What follows is a table of mean nearest-neighbour distance, Fermi velocity and density of states near the Fermi level for 7 crystals of two elements, computed with VASP at the SCAN+rVV10 level.

| crystal | mean nearest-neighbour distance (Å) | mean Fermi velocity (×10⁵ m/s) | DOS within 0.2 eV of the Fermi level (states/eV per atom) |
|---|---|---|---|
| Al2Ru (antifluorite) | 2.50 | 8.13 | 0.38 |
| Te2C (CdI2 type) | 2.47 | 7.35 | 0.57 |
| NbMo (Cmmm) | 2.76 | 7.91 | 0.59 |
| TaMo (Cmmm) | 2.73 | 7.13 | 0.66 |
| Rh2Ir (Immm) | 2.64 | 5.31 | 0.98 |
| AgPt2 (I4/mmm) | 2.72 | 3.59 | 1.09 |
| TiMo (Cmmm) | 2.65 | 4.63 | 1.11 |

Across the table, crystals with a higher Fermi velocity tend to have a lower density of states near the Fermi level, although the trend is not strict. Set against Te2C, NbMo breaks the pattern: with 7.91 ×10⁵ m/s its Fermi velocity is higher than the 7.35 ×10⁵ m/s of Te2C, but with 0.59 states/eV per atom its density of states near the Fermi level is higher than the 0.57 states/eV per atom of Te2C.